The table below collects the surface energy and minimum direct gap for 12 films that contain caesium, computed with PBE in SIESTA.

| crystal | crystal structure | film | surface energy (J/m²) | minimum direct gap (eV) |
|---|---|---|---|---|
| Cs2SnI4Br2(110) | Imm2 | 6.9 Å | 0.058 | 0.85 |
| CsI(001) | rock salt | 7.8 Å | 0.095 | 4.32 |
| CsCl(001) | rock salt | 10.6 Å | 0.114 | 4.96 |
| CsAuBr3(100) | I4/mmm | 7.9 Å | 0.117 | 1.27 |
| Cs2PbCl6(110) | Fm-3m | 11.5 Å | 0.124 | 1.35 |
| Cs4PBr(11-20) | R-3m | 6.2 Å | 0.146 | 0.39 |
| Cs6InAs3(010) | P2_1/m | 6.5 Å | 0.183 | 0.65 |
| Cs2SiF6(110) | Fm-3m | 9.4 Å | 0.192 | 6.81 |
| CsNaCl2(11-20) | R-3m | 8.9 Å | 0.192 | 4.66 |
| Cs2ScInF6(110) | Fm-3m | 10.0 Å | 0.249 | 3.24 |
| CsRbLu2Se4(010) | C2/m | 10.4 Å | 0.498 | 1.82 |
| CsNa2BO3(100) | Pmmn | 8.8 Å | 0.753 | 1.79 |

Nothing in the table has a surface energy above that of CsNa2BO3(100), 0.753 J/m², or below that of Cs2SnI4Br2(110), 0.058 J/m². Sorting these crystals by minimum direct gap tells us nothing clear about their surface energy.